### Table of substitution energy and change in volume per atom for phosphorus-doped crystals that contain sulfur

Below are calculated values of substitution energy and change in volume per atom for 9 phosphorus-doped crystals that contain sulfur. All calculations used PBE+D3(BJ) in the unnamed plane-wave code.

| crystal | crystal structure | defect | substitution energy (eV) | change in volume (%) |
|---|---|---|---|---|
| Zr2Sn2Se5S3 | Cm | P-doped, cell of 24 atoms | 1.76 | −1.716 |
| TaMoSe2S2 | P3m1 | P-doped, cell of 24 atoms | 1.25 | −1.339 |
| Pt2TeSe2S | Pm | P-doped, cell of 24 atoms | 0.37 | −1.181 |
| WSeS | P3m1 | P-doped, cell of 36 atoms | 1.08 | −1.109 |
| Ge2Se3S | P3m1 | P-doped, cell of 24 atoms | 1.25 | −1.073 |
| W4SeS7 | P3m1 | P-doped, cell of 48 atoms | 1.22 | −0.774 |
| Bi3Te2S | P-3m1 | P-doped, cell of 36 atoms | 1.31 | −0.694 |
| NbWS4 | P-6m2 | P-doped, cell of 24 atoms | 1.84 | −0.438 |
| NbSbS4 | P-6m2 | P-doped, cell of 24 atoms | 0.98 | 1.973 |

The substitution energy is highest for P-doped NbWS4, at 1.84 eV, and lowest for P-doped Pt2TeSe2S, at 0.37 eV. For these crystals, the change in volume per atom is not a useful indicator of the substitution energy.

The defects are neutral. Their energies are for atoms exchanged with the pure elements.